## Calculated band gaps for crystals of two elements

We calculated the band gaps of 19 crystals of two elements with HSEsol, using VASP, and collect the values below. Before these calculations, all structures were relaxed with a different method, PBEsol. Unlike the other columns, the mean atomic mass comes from the formula and not from the calculations.

```
crystal    structure  band gap (eV)  mean atomic mass (u)
SiO2        P4_12_12            7.4                 20.03
OsSi           P2_13            1.1                109.16
In2O3           R-3c            2.6                 55.53
InSb        wurtzite            0.4                118.29
SiS2          P6_222            3.1                 30.74
ZrS        rock salt            0.0                 61.64
ZnO         wurtzite            2.4                 40.69
LiF        rock salt           11.4                 12.97
SnO2          P3_121            3.3                 50.24
SiGe5           P2_1            1.1                 65.21
CoGe           P2_13            0.0                 65.78
GeO2          P6_222            5.1                 34.88
HfO2        P2_12_12            5.3                 70.16
SiSn        wurtzite            0.7                 73.40
TaAs       NiAs type            0.0                127.94
GeO2        P4_12_12            5.3                 34.88
FeP2            Pnnm            1.6                 39.26
Ga2O3           R-3c            4.4                 37.49
InN      zinc blende            0.5                 64.41
```

In most pairs of crystals, the one with the higher mean atomic mass has the smaller band gap. Compare HfO2 and FeP2: the mean atomic mass is 70.16 u for HfO2 and 39.26 u for FeP2, while the band gap is 5.3 eV and 1.6 eV. Against the tendency, the band gap of HfO2 is larger. Another exception appears for OsSi and ZrS. The mean atomic mass of OsSi is higher (109.16 u against 61.64 u), while its band gap of 1.1 eV is larger than the 0.0 eV of ZrS. The mean band gap is 4.5 eV for the 8 crystals that contain oxygen and 1.8 eV for the remaining ones.